## Computed change in volume per atom and density of states near the Fermi level for point defects in crystals that contain titanium

We calculated the change in volume per atom and density of states near the Fermi level of 8 point defects in crystals that contain titanium with r2SCAN, running the calculations in the unnamed code. The table gathers the results.

```
crystal,crystal structure,defect,change in volume (%),DOS within 0.4 eV of the Fermi level (states/eV per atom)
Ti5Si3,P6_3/mcm,"Nb-doped, cell of 48 atoms",0.355,0.63
Ti3IrSi4,Pm,25% Bi,15.361,0.57
Ti2Al9Ni2Cu2,P3m1,16.7% Co,-0.059,0.44
Hf4Ti3N7,R-3m,14.3% O,0.271,0.38
TiTa2CN2,Pm,25% B,0.919,0.38
Zr2Ti3N5,R-3m,"Ta-doped, cell of 40 atoms",-0.723,0.38
TiAl3,I4/mmm,4.17% In,1.517,0.37
Zr2HfTiN4,P2/m,25% S,13.626,0.34
```

If you look for a link between density of states near the Fermi level and change in volume per atom here, you will not find a clear one.